Electron affinity, minimum direct gap and ionisation energy of films that contain tellurium

The electron affinity, minimum direct gap and ionisation energy shown below for 11 films that contain tellurium were calculated with PBEsol, with every run done in VASP. Before these calculations, all structures were relaxed with a different method, PBE.

```
crystal,crystal structure,film,electron affinity (eV),minimum direct gap (eV),ionisation energy (eV)
RbCuTe(100),P4/nmm,7.1 Å,2.2,0.9,3.067
TeO2(010),P2_12_12_1,10.2 Å,3.0,2.9,5.841
Bi2TeO2(101),I4/mmm,7.7 Å,3.3,1.1,4.234
Cs2TeCl6(111),Fm-3m,18.7 Å,3.4,2.8,6.146
Cd2TeSe(11-20),P3m1,4.5 Å,3.6,2.2,5.761
Pb3TeSe2(100),Immm,12.8 Å,3.7,1.0,4.648
ZnCdTeSe(11-20),R3m,8.8 Å,4.1,1.4,5.520
ZnCdHgTe3(010),Cm,9.2 Å,4.1,1.1,5.208
Sb4Te3Se3(110),C2/m,7.0 Å,4.2,0.8,5.048
As2Te3(100),C2/m,20.9 Å,4.4,0.6,4.851
P2Te3(010),Pnma,5.8 Å,4.5,0.5,4.812
```

On the whole, the higher the ionisation energy, the larger the minimum direct gap. Sb4Te3Se3(110) goes against the trend when set beside Bi2TeO2(101). Its ionisation energy is higher, 5.048 eV against 4.234 eV, while its minimum direct gap is smaller, 0.8 eV against 1.1 eV.